The table below collects the calculated substitution energy and density of states near the Fermi level of 12 point defects in crystals that contain niobium, obtained with PBE+D3(BJ) in GPAW.

| crystal | crystal structure | defect | substitution energy (eV) | DOS within 0.4 eV of the Fermi level (states/eV per atom) |
|---|---|---|---|---|
| NbMoS4 | P-6m2 | Cl-doped, cell of 24 atoms | -0.74 | 0.28 |
| Nb2W2Se7S | Pm | Br-doped, cell of 24 atoms | -0.70 | 0.29 |
| TaNbW2S8 | Cm | Sc-doped, cell of 24 atoms | -0.57 | 0.45 |
| TaNbSeS3 | P3m1 | Sc-doped, cell of 24 atoms | -0.52 | 0.59 |
| ZrNbTeS3 | P3m1 | Sc-doped, cell of 24 atoms | -0.32 | 0.65 |
| NbWS4 | P-6m2 | Sc-doped, cell of 24 atoms | 0.03 | 0.27 |
| TaNbTe2Se2 | P-6m2 | V-doped, cell of 24 atoms | 0.69 | 0.70 |
| NbWTe2Se2 | P3m1 | As-doped, cell of 24 atoms | 1.43 | 0.48 |
| NbMo3S8 | Pmm2 | P-doped, cell of 24 atoms | 1.94 | 0.29 |
| Hf2NbTe4S2 | P3m1 | Sb-doped, cell of 36 atoms | 2.61 | 0.47 |
| ZrNbMo2S8 | P3m1 | Fe-doped, cell of 36 atoms | 2.77 | 0.39 |
| NbSbS4 | P-6m2 | Sn-doped, cell of 24 atoms | 3.44 | 0.53 |

Here the substitution energy and the density of states near the Fermi level appear to vary independently of each other. Averaged over the 4 crystals that contain tellurium, the density of states near the Fermi level comes to 0.57 states/eV per atom, while the others average 0.39 states/eV per atom. Defect energies refer to neutral defects, with atoms exchanged with the pure elements.